## Crystals that contain potassium: maximum atomic spin moment and formation energy

The maximum atomic spin moment and formation energy given here for 12 crystals that contain potassium are calculated values, obtained with PBE+U in VASP.

```
crystal      structure  max. spin moment of an atom (μB)  formation energy (eV/atom)
K3V3B2O12        P-62m                               0.0                       -2.41
K2Nb4Cr2O13       C2/m                               3.7                       -2.75
RbKNiF4         P4/mmm                               1.8                       -2.75
KMnBe3F9         P-6c2                               4.7                       -3.41
KFeAgO2           Cccm                               4.0                       -1.11
KVSiO4            P6_3                               1.9                       -2.75
K2VNiF8           P2/c                               1.8                       -2.90
K2Mn3CuF12        R-3m                               4.2                       -2.73
K2CoAs2O7      P-42_1m                               2.7                       -1.89
K2AlNiF7          Imma                               1.9                       -3.22
K2NiGe2O6       C222_1                               1.8                       -1.96
KNa3Co4F12          Pm                               2.8                       -2.63
```

- The maximum atomic spin moment shows no clear dependence on the formation energy among these crystals.
- A mean formation energy of -2.94 eV/atom is found for the 6 crystals that contain fluorine. The others average -2.15 eV/atom.
- The formation energy ranges from -3.41 eV/atom for KMnBe3F9 to -1.11 eV/atom for KFeAgO2.
- Nearly equal formation energy (-2.75 eV/atom for RbKNiF4, -2.73 eV/atom for K2Mn3CuF12) does not imply similar maximum atomic spin moment here, as the values of 1.8 μB and 4.2 μB show.